**Basal-plane product of resistivity and mean free path and density of crystals that contain platinum**

For 6 crystals that contain platinum we now have basal-plane product of resistivity and mean free path and density, calculated at the PBEsol level in VASP. They are all in the table.

```
crystal,basal-plane product of resistivity and mean free path (×10⁻¹⁶ Ω m²),density (g/cm³)
NiPtSi3 (P3m1),8.88,7.886
NiPtSi2 (P4mm),19.30,9.957
Al2CuPt (P4/mmm),10.02,9.494
AgPt (WC type),7.24,16.081
BaPtGe (P-6m2),13.78,8.740
TiAlPtRu (P4mm),11.37,10.815
```

The density runs from 7.886 g/cm³ for NiPtSi3 up to 16.081 g/cm³ for AgPt. There is no obvious pattern linking basal-plane product of resistivity and mean free path to density among these crystals.